**Calculation of formation energy and density of states near the Fermi level for crystals of space group Amm2 that contain tin**

The formation energy and density of states near the Fermi level of 11 crystals of space group Amm2 that contain tin have been calculated with PBEsol, using Quantum ESPRESSO 7.5. The results are collected in the following table. The values of mean atomic mass were obtained from the formula, not from the calculations.

```
crystal    formation energy (eV/atom)  mean atomic mass (u)  DOS within 0.2 eV of the Fermi level (states/eV per atom)
Ca2GaSn                         -0.62                 67.15                                                       0.32
Ca2AgSn                         -0.50                 76.68                                                       0.49
NiAgPdSn                        -0.21                 97.92                                                       0.47
Ni5AuSn2                        -0.14                 90.98                                                       0.61
Ni3Cu3Sn2                       -0.11                 75.52                                                       0.53
NiCu2Sn                         -0.08                 76.12                                                       0.44
AgAu2Sn                         -0.08                155.13                                                       0.29
Cu2AgSn                          0.03                 88.42                                                       0.26
Co3Cu3Sn2                        0.07                 75.61                                                       0.97
Cr3Fe3Sn2                        0.17                 70.12                                                       0.82
Si3Ge3SnC                        0.37                 54.11                                                       0.24
```

For Co3Cu3Sn2 a density of states near the Fermi level of 0.97 states/eV per atom was obtained, the highest in the set, and for Si3Ge3SnC one of 0.24 states/eV per atom, the lowest. The density of states near the Fermi level does not follow the formation energy in any clear way here.